Calculated mean nearest-neighbour distance, maximum atomic spin moment and density: crystals that contain manganese

The following 12 crystals that contain manganese are listed with their mean nearest-neighbour distance, maximum atomic spin moment and density, as calculated in VASP with PBEsol+U.

```
crystal	mean nearest-neighbour distance (Å)	max. spin moment of an atom (μB)	density (g/cm³)
MnTe (R-3m)	2.914	4.5	6.125
MnCdTe2 (P-4m2)	2.771	4.6	5.274
MnSe (rock salt)	2.715	4.5	5.554
MgMnTeSe (Pmm2)	2.626	4.6	4.057
MnS (R-3m)	2.590	4.5	4.160
MnAl (CsCl type)	2.524	1.8	5.497
MnO (R-3m)	2.216	4.6	5.415
BaMnO3 (P6_3/mmc)	2.097	3.0	5.892
MnPbO3 (P6_3/mmc)	2.070	3.1	8.243
SrMnO3 (P6_3/mmc)	2.067	3.0	5.117
MnAlCdAgO4 (I-4)	1.934	4.6	5.582
MnCO3 (R-3c)	1.473	4.7	3.726
```

The mean nearest-neighbour distance of MnTe, 2.914 Å, is the largest in the table. That of MnCO3, 1.473 Å, is the smallest. Sorting by density gives no clear pattern in mean nearest-neighbour distance. For MnSe and MnAlCdAgO4, density is almost the same (5.554 g/cm³, 5.582 g/cm³), while mean nearest-neighbour distance is clearly not (2.715 Å, 1.934 Å).